Mean nearest-neighbour distance and density of crystals of two elements

Below are calculated mean nearest-neighbour distance and density for 14 crystals of two elements. Method: PET-OMat-S, program: UPET. The mean atomic mass column isn't a calculated result. It follows directly from the formula.

```
crystal     structure  mean nearest-neighbour distance (Å)  density (g/cm³)  mean atomic mass (u)
WPb2           P6_222                                3.025            14.62                199.41
Zn5Sb             R32                                2.677             6.34                 74.78
TaSi        rock salt                                2.577            10.14                104.52
GdPt2     cubic Laves                                2.889            15.77                182.47
Al9Ru2         P2_1/c                                2.523             4.07                 40.45
KSb            P2_1/c                                3.243             3.34                 80.43
ErSb        rock salt                                3.078             8.23                144.51
K2O      antifluorite                                2.807             2.29                 31.40
Ge5Sn3             Cm                                2.601             5.20                 89.91
FeN         rock salt                                2.016             7.06                 34.93
MgNb3           Pm-3n                                2.733             6.73                 75.76
Si5Sn           P-3m1                                2.419             3.20                 43.19
FeCo9           P-6m2                                2.468             9.03                 58.62
YHf              C2/m                                3.193             8.33                133.70
```

Mean atomic mass and density tend to move together here. The crystals with a higher mean atomic mass mostly show a higher density. Compare KSb and FeN: KSb has a mean atomic mass of 80.43 u and FeN one of 34.93 u, so KSb has the higher mean atomic mass. Its density is lower, though: 3.34 g/cm³ for KSb, 7.06 g/cm³ for FeN. KSb has the heavier atoms, yet it is the less dense of the two. The reason is the room they take up: a volume per atom of 39.987 Å³ against 8.209 Å³ for FeN. Density is mean atomic mass over volume per atom, so the extra room more than offsets the extra mass. The density runs from 2.29 g/cm³ for K2O up to 15.77 g/cm³ for GdPt2.